The band gap and electron affinity of sheets that contain sulfur as calculated

Below are 13 sheets that contain sulfur with their band gap and electron affinity. All values are calculated, with r2SCAN in VASP. Before the calculations, the crystal structures had been relaxed with rev-vdW-DF2.

| crystal | form | band gap (eV) | electron affinity (eV) |
|---|---|---|---|
| GeS | 4 layers | 1.5 | 3.58 |
| CrPS4 | 2 layers | 1.2 | 4.88 |
| MnPtS4 | single layer | 0.9 | 5.38 |
| CdSnP2S6 | single layer | 2.2 | 3.70 |
| MoS2 | 3 layers | 1.2 | 4.33 |
| GeSnS3 | single layer | 2.1 | 3.70 |
| Sn2SeS | single layer | 1.5 | 3.16 |
| Pb3SO6 | 2 layers | 3.2 | 3.52 |
| Sc2Ge2S5 | 2 layers | 1.2 | 4.97 |
| Ge2SeS | single layer | 1.6 | 3.19 |
| ZrSeS | 2 layers | 0.9 | 5.26 |
| CrSBr | 2 layers | 0.9 | 5.49 |
| WS2 | 3 layers | 1.4 | 4.04 |

The band gap and the electron affinity tend to move in opposite directions, with some exceptions. The tendency does not hold for CdSnP2S6 and Sn2SeS. The band gap of CdSnP2S6 is larger (2.2 eV against 1.5 eV), but its electron affinity (3.70 eV) is larger than that of Sn2SeS (3.16 eV).